Surface energy and mean nearest-neighbour distance of films with (11-20) faces that contain platinum

For 15 films with (11-20) faces that contain platinum, the surface energy and mean nearest-neighbour distance given here were calculated with MACE-MPA-0, using MACE.

| crystal | crystal structure | film | surface energy (J/m²) | mean nearest-neighbour distance (Å) |
|---|---|---|---|---|
| CuPtSn2(11-20) | P-3m1 | 6.2 Å | 0.792 | 2.672 |
| PdPtBiSb(11-20) | P3m1 | 4.3 Å | 0.484 | 2.659 |
| Zr2NiPtSn2(11-20) | R3m | 6.7 Å | 1.544 | 2.637 |
| PtTe2(11-20) | CdI2 type | 10.1 Å | 0.662 | 2.633 |
| MnAlPt(11-20) | P6_3/mmc | 4.3 Å | 1.459 | 2.623 |
| PtTe(11-20) | R-3m | 7.9 Å | 0.767 | 2.603 |
| CoPt(11-20) | R-3m | 8.1 Å | 2.074 | 2.547 |
| NiPt(11-20) | R-3m | 5.4 Å | 1.987 | 2.538 |
| Al3PtIr(11-20) | P3m1 | 8.4 Å | 1.458 | 2.504 |
| Al3NiPt(11-20) | P3m1 | 4.2 Å | 1.382 | 2.468 |
| Al5NiCuPt2(11-20) | P3m1 | 6.1 Å | 1.064 | 2.455 |
| CoPtSi4(11-20) | R-3m | 5.8 Å | 1.350 | 2.328 |
| Rb4PdPtC4(11-20) | P-3m1 | 10.7 Å | 0.311 | 2.101 |
| CoPtSeO(11-20) | R3m | 6.3 Å | 0.215 | 2.075 |
| MgPtO2(11-20) | R-3m | 7.4 Å | 0.847 | 1.956 |

For the crystals listed, the surface energy and the mean nearest-neighbour distance appear to be unrelated in any clear way. The mean nearest-neighbour distance ranges from 1.956 Å for MgPtO2(11-20) to 2.672 Å for CuPtSn2(11-20).